Calculations with SevenNet 0.13.0 at the SevenNet-l3i5 level furnish the formation energy, longitudinal speed of sound and shear modulus of the 9 crystals of space group I4_1/amd collected in the following table.

```
crystal  formation energy (eV/atom)  longitudinal speed of sound (km/s)  shear modulus (GPa)
BSbO4                        -1.639                                 7.6                  116
YPO4                         -3.025                                 7.1                   57
ZrO2                         -3.334                                 7.0                   37
HfGeO4                       -2.597                                 6.6                   88
YAsO4                        -2.365                                 6.5                   52
YInN2                        -0.725                                 6.0                   80
ZnCuO2                       -0.839                                 5.7                   40
CeNO4                        -1.365                                 5.2                   28
LiInS2                       -0.856                                 4.7                   30
```

At 116 GPa, the shear modulus of BSbO4 is the highest in the table, whereas that of CeNO4, at 28 GPa, is the lowest. In most cases, the crystal with the higher longitudinal speed of sound of a given pair is also the one with the higher shear modulus.

Compare ZrO2 with YInN2: the longitudinal speed of sound is higher for ZrO2 (7.0 km/s, against 6.0 km/s), whereas the shear modulus is lower (37 GPa, against 80 GPa). With longitudinal speeds of sound of 6.6 km/s and 6.5 km/s, HfGeO4 and YAsO4 are hardly distinguishable in this respect, yet the shear modulus is 88 GPa for the one and 52 GPa for the other.